The following table holds band gap, effective hole mass and effective electron mass of 6 crystals that contain oxygen, as computed with PBE in VASP.

```
crystal,structure,band gap (eV),hole mass (mₑ),electron mass (mₑ)
Li2ZnGe2O6,P2,2.78,4.015,0.422
LuScO3,R3,4.35,1.318,4.323
LaLu2BiO6,P-3m1,1.30,1.688,0.521
Sr3Zr2O7,I4/mmm,3.20,1.421,0.538
KSn2BiO6,C2/m,1.88,1.356,0.384
KAsO2,R-3m,0.52,2.207,0.375
```

The effective electron mass and the band gap tend to rise together here: a larger effective electron mass usually comes with a larger band gap. LaLu2BiO6 and Li2ZnGe2O6 do not fit the tendency. With the larger effective electron mass (0.521 mₑ against 0.422 mₑ), LaLu2BiO6 still has the smaller band gap (1.30 eV against 2.78 eV).